This table gives calculated values of the ionisation energy, minimum direct gap and electron affinity for 8 films with (11-20) faces. All calculations were carried out with LDA in SIESTA. Each crystal structure was first relaxed with PBEsol, and the calculations were then performed on the relaxed structures.

| crystal | crystal structure | film | ionisation energy (eV) | minimum direct gap (eV) | electron affinity (eV) |
|---|---|---|---|---|---|
| Si2GeSn(11-20) | P3m1 | 8.1 Å, H-capped | 4.83 | 1.85 | 3.4 |
| Si2Ge3Sn(11-20) | P3m1 | 4.1 Å, H-capped | 5.07 | 2.09 | 3.1 |
| AlGa4P5(11-20) | R3m | 7.7 Å | 5.45 | 1.54 | 4.3 |
| Ge(11-20) | P6_3/mmc | 10.0 Å, H-capped | 4.53 | 1.29 | 3.4 |
| Zn2TeS(11-20) | R3m | 8.1 Å | 5.68 | 2.06 | 3.6 |
| InTlS2(11-20) | P6_3/mmc | 9.6 Å | 4.79 | 0.57 | 4.2 |
| Al2O3(11-20) | R-3 | 4.8 Å | 7.42 | 3.45 | 4.0 |
| MgCd3Te4(11-20) | R3m | 11.5 Å | 5.47 | 1.59 | 3.9 |

If the crystals are compared in pairs, the one with the larger minimum direct gap usually also has the higher ionisation energy. The trend does not hold everywhere. Compare Si2GeSn(11-20) and AlGa4P5(11-20), with a minimum direct gap of 1.85 eV and 1.54 eV respectively. Although Si2GeSn(11-20) has the larger minimum direct gap, its ionisation energy of 4.83 eV is lower than the 5.45 eV found for AlGa4P5(11-20). At the top of the range for minimum direct gap is Al2O3(11-20), with 3.45 eV. At the bottom is InTlS2(11-20), with 0.57 eV.